The surface energy, work function and mean nearest-neighbour distance of 6 films with (11-20) faces that contain oxygen are given in the table. All of them were obtained from calculations with PBEsol in VASP 6.6.1.

| crystal | crystal structure | film | surface energy (J/m²) | work function (eV) | mean nearest-neighbour distance (Å) |
|---|---|---|---|---|---|
| Ti2S2O(11-20) | P-6m2 | 5.0 Å | 0.98 | 4.50 | 2.14 |
| Na2LiSbO4(11-20) | P-6m2 | 5.4 Å | 0.40 | 4.16 | 1.94 |
| LiCdO2(11-20) | R-3m | 8.0 Å | 0.96 | 5.54 | 2.03 |
| HfTa2O6(11-20) | P-3m1 | 3.6 Å | 0.75 | 3.39 | 1.99 |
| Ti2O(11-20) | CdI2 type | 5.9 Å | 2.39 | 3.19 | 2.00 |
| Al2CO(11-20) | R3m | 4.8 Å | 1.61 | 4.60 | 1.85 |

If you sort the crystals by surface energy, the work function jumps around without any clear trend. The work function ranges from 3.19 eV for Ti2O(11-20) up to 5.54 eV for LiCdO2(11-20).